# Crystals that contain palladium: density of states near the Fermi level and Fermi velocity

The rows hold 10 crystals that contain palladium. Their density of states near the Fermi level and Fermi velocity are calculated values, obtained with HSE06 in the unnamed code. All crystal structures had been relaxed with r2SCAN before these calculations. Unlike the other values, mean atomic mass is taken directly from the formula.

```
crystal,structure,DOS within 0.2 eV of the Fermi level (states/eV per atom),mean Fermi velocity (×10⁵ m/s),mean atomic mass (u)
PdPt,R-3m,1.19,4.7,150.75
TiPd2Sn,Heusler,0.43,5.0,94.85
TiPd2,Immm,0.34,5.4,86.90
Pd2Mo,Immm,0.50,6.0,102.93
NbPd2,Immm,0.49,6.8,101.92
ScPd2Sn,Heusler,0.36,6.8,94.13
PdTe,NiAs type,0.41,6.9,117.01
LuPd2Sn,Heusler,0.34,7.3,126.63
AgPd,R-3m,0.34,8.2,107.15
CuPd,R-3m,0.32,8.5,84.98
```

CuPd has the highest Fermi velocity in the table, 8.5 ×10⁵ m/s. PdPt has the lowest Fermi velocity, 4.7 ×10⁵ m/s. Where the Fermi velocity is higher, the density of states near the Fermi level is mostly lower. Compare PdTe with TiPd2. The Fermi velocity is 6.9 ×10⁵ m/s for PdTe and 5.4 ×10⁵ m/s for TiPd2. The density of states near the Fermi level is 0.41 states/eV per atom and 0.34 states/eV per atom. So PdTe has the higher Fermi velocity and yet the higher density of states near the Fermi level.